Calculated volume per atom, density and density of states near the Fermi level of crystals that contain selenium

For 12 crystals that contain selenium, the volume per atom, density and density of states near the Fermi level were calculated with r2SCAN+D3(BJ), using GPAW, and are given below.

| crystal | structure | volume per atom (Å³) | density (g/cm³) | DOS within 0.2 eV of the Fermi level (states/eV per atom) |
|---|---|---|---|---|
| TaPt2Se6 | C2/m | 22.0 | 8.746 | 0.456 |
| ReWSe2S2 | P3m1 | 19.0 | 8.611 | 0.597 |
| TaWSe3S | P3m1 | 20.6 | 8.517 | 0.440 |
| ReMoTe2Se2 | P3m1 | 22.8 | 8.441 | 0.605 |
| TaSe2 | R-3m | 22.3 | 8.407 | 0.534 |
| TaWSe2S2 | P-6m2 | 19.9 | 8.162 | 0.416 |
| TaMoSe4 | Cm | 21.1 | 7.790 | 0.504 |
| GaAuTeSe | R3m | 25.4 | 7.745 | 0.613 |
| HfWSe2S2 | P3m1 | 21.2 | 7.628 | 0.140 |
| NbMoTe2Se2 | P3m1 | 23.5 | 7.077 | 0.524 |
| VSnSe4 | P2/m | 23.3 | 5.774 | 0.519 |
| GaIn2Se4 | P3m1 | 27.2 | 5.357 | 0.430 |

The density ranged from 5.357 g/cm³ for GaIn2Se4 to 8.746 g/cm³ for TaPt2Se6. Crystals with a higher density mostly had a smaller volume per atom. The tendency did not hold for TaPt2Se6 and TaWSe2S2. TaPt2Se6 had a density of 8.746 g/cm³ and a volume per atom of 22.0 Å³, while TaWSe2S2 had 8.162 g/cm³ and 19.9 Å³, so the higher density came with the larger volume per atom. Compared with TaWSe2S2, TaPt2Se6 had a larger volume per atom but heavier atoms on average (116 u against 98 u), and this made it the denser of the two.